For 12 crystals that contain zirconium, the density, volume per atom and formation energy given here were computed at the PBEsol level using VASP 6.6.1. The mean atomic mass given in the table is derived from the composition alone.

| crystal | density (g/cm³) | volume per atom (Å³) | mean atomic mass (u) | formation energy (eV/atom) |
|---|---|---|---|---|
| Sc2ZrAs2SeS (Pmm2) | 4.925 | 21.3 | 63.14 | -1.3200 |
| ZrNbGe2O8 (I-4m2) | 5.491 | 11.5 | 38.12 | -2.3311 |
| Zr2TiSi2 (P4/mbm) | 5.512 | 17.3 | 57.30 | -0.9182 |
| ZrHfGe2O6 (P4/mmm) | 6.284 | 13.5 | 51.10 | -2.1844 |
| Zr2TiN3 (P2_1/m) | 6.844 | 11.0 | 45.39 | -1.9196 |
| ZrCu2PbSe4 (Pm) | 6.973 | 22.1 | 92.67 | -0.6287 |
| ZrHfTiO6 (Imm2) | 7.490 | 10.2 | 45.95 | -3.3251 |
| ZrHfSi2 (Pmm2) | 7.660 | 17.7 | 81.47 | -0.6291 |
| ZrMn2 (P6_3/mmc) | 8.074 | 13.8 | 67.03 | -0.2314 |
| Zr3Hf3C2N2 (R3) | 10.022 | 14.3 | 86.12 | -1.1633 |
| Zr2Ir (I4/mcm) | 10.531 | 19.7 | 124.89 | -0.6754 |
| Zr3Cu3AuPb2 (P-62m) | 10.706 | 18.5 | 119.52 | -0.2045 |

Among the crystals listed, Zr3Cu3AuPb2 has the highest formation energy, at -0.2045 eV/atom, while ZrHfTiO6 has the lowest, at -3.3251 eV/atom. Crystals with a higher mean atomic mass tend to have a higher formation energy as well, although the trend is not without exceptions. One departure concerns Zr2Ir and ZrMn2. The mean atomic mass is 124.89 u for Zr2Ir and 67.03 u for ZrMn2, while the formation energy is -0.6754 eV/atom and -0.2314 eV/atom respectively, so the formation energy of Zr2Ir is lower despite the higher mean atomic mass.